The table below lists the Debye temperature and longitudinal speed of sound of 7 crystals of space group I4/mmm, which I calculated with PET-OMat-S+D3(BJ) in UPET 0.3.1. The mean atomic mass did not need a calculation and simply followed from the chemical formula.

<table>
<tr><th>crystal</th><th>mean atomic mass (u)</th><th>elastic Debye temperature (K)</th><th>longitudinal speed of sound (km/s)</th></tr>
<tr><td>Cs5Sr2Bi3</td><td>146.67</td><td>112.22</td><td>2.21</td></tr>
<tr><td>Cs5Sr2Sb3</td><td>120.51</td><td>130.43</td><td>2.55</td></tr>
<tr><td>Cs2Ca2Br5Cl</td><td>78.09</td><td>187.39</td><td>3.29</td></tr>
<tr><td>Cs2Ca2BrCl5</td><td>60.31</td><td>219.21</td><td>3.76</td></tr>
<tr><td>Sc2InN3</td><td>41.13</td><td>676.16</td><td>7.84</td></tr>
<tr><td>Mg4ZnO5</td><td>24.26</td><td>802.92</td><td>8.63</td></tr>
<tr><td>Sc2AlN3</td><td>26.49</td><td>939.83</td><td>10.15</td></tr>
</table>

The lowest Debye temperature belonged to Cs5Sr2Bi3 (112.22 K) and the highest Debye temperature to Sc2AlN3 (939.83 K). There were no exceptions here: the order by Debye temperature matched the order by longitudinal speed of sound exactly. I split the table into the 4 crystals that contain caesium and the remainder. The mean Debye temperature was 162.31 K for the first group and 806.30 K for the second.